### Numerical experiment: minimum direct gap, volume per atom and formation energy of crystals of space group Pmm2

The following table gives the minimum direct gap, volume per atom and formation energy of 18 crystals of space group Pmm2. The values are results of r2SCAN+rVV10 calculations carried out in the unnamed code.

```json
[
  {"crystal": "Zr2SnPbO6", "minimum direct gap (eV)": 1.950, "volume per atom (Å³)": 14.4, "formation energy (eV/atom)": -2.71},
  {"crystal": "Ba2HfTiO6", "minimum direct gap (eV)": 3.071, "volume per atom (Å³)": 13.7, "formation energy (eV/atom)": -3.60},
  {"crystal": "Ca2NbBiO6", "minimum direct gap (eV)": 2.219, "volume per atom (Å³)": 16.1, "formation energy (eV/atom)": -2.55},
  {"crystal": "HfTi2GeO8", "minimum direct gap (eV)": 2.814, "volume per atom (Å³)": 10.9, "formation energy (eV/atom)": -2.95},
  {"crystal": "NbPb2BiO6", "minimum direct gap (eV)": 1.814, "volume per atom (Å³)": 16.5, "formation energy (eV/atom)": -1.81},
  {"crystal": "Sr2NbBiO6", "minimum direct gap (eV)": 2.395, "volume per atom (Å³)": 16.5, "formation energy (eV/atom)": -2.60},
  {"crystal": "NbSn2BiO6", "minimum direct gap (eV)": 2.048, "volume per atom (Å³)": 16.1, "formation energy (eV/atom)": -1.74},
  {"crystal": "ZrSn2Pb3O9", "minimum direct gap (eV)": 2.834, "volume per atom (Å³)": 13.9, "formation energy (eV/atom)": -2.01},
  {"crystal": "BaZr2PbO6", "minimum direct gap (eV)": 4.092, "volume per atom (Å³)": 14.6, "formation energy (eV/atom)": -3.21},
  {"crystal": "ZrTi2Pb3O9", "minimum direct gap (eV)": 2.638, "volume per atom (Å³)": 13.3, "formation energy (eV/atom)": -2.65},
  {"crystal": "Cs2MgPbBr6", "minimum direct gap (eV)": 2.340, "volume per atom (Å³)": 36.1, "formation energy (eV/atom)": -1.84},
  {"crystal": "CaZr2PbO6", "minimum direct gap (eV)": 3.748, "volume per atom (Å³)": 14.2, "formation energy (eV/atom)": -3.14},
  {"crystal": "Ti2BrN2Cl", "minimum direct gap (eV)": 0.886, "volume per atom (Å³)": 17.4, "formation energy (eV/atom)": -1.82},
  {"crystal": "SrZr2PbO6", "minimum direct gap (eV)": 3.899, "volume per atom (Å³)": 14.4, "formation energy (eV/atom)": -3.19},
  {"crystal": "HfSi2GeO8", "minimum direct gap (eV)": 3.928, "volume per atom (Å³)": 10.3, "formation energy (eV/atom)": -2.52},
  {"crystal": "ZrHf2Pb3O9", "minimum direct gap (eV)": 3.034, "volume per atom (Å³)": 14.3, "formation energy (eV/atom)": -2.79},
  {"crystal": "TaPb2BiO6", "minimum direct gap (eV)": 1.803, "volume per atom (Å³)": 16.5, "formation energy (eV/atom)": -1.87},
  {"crystal": "BaSrTi2O6", "minimum direct gap (eV)": 2.567, "volume per atom (Å³)": 12.3, "formation energy (eV/atom)": -3.52}
]
```

- The formation energy and the minimum direct gap broadly run against each other: crystals whose formation energy is higher mostly have a smaller minimum direct gap.
- An exception is HfSi2GeO8: its formation energy is higher than that of BaSrTi2O6 (-2.52 eV/atom against -3.52 eV/atom), yet its minimum direct gap is larger (3.928 eV against 2.567 eV).
- NbSn2BiO6 shows the highest formation energy in the table (-1.74 eV/atom), Ba2HfTiO6 the lowest (-3.60 eV/atom).
- The 3 crystals that contain barium have a mean formation energy of -3.44 eV/atom, the remainder one of -2.41 eV/atom.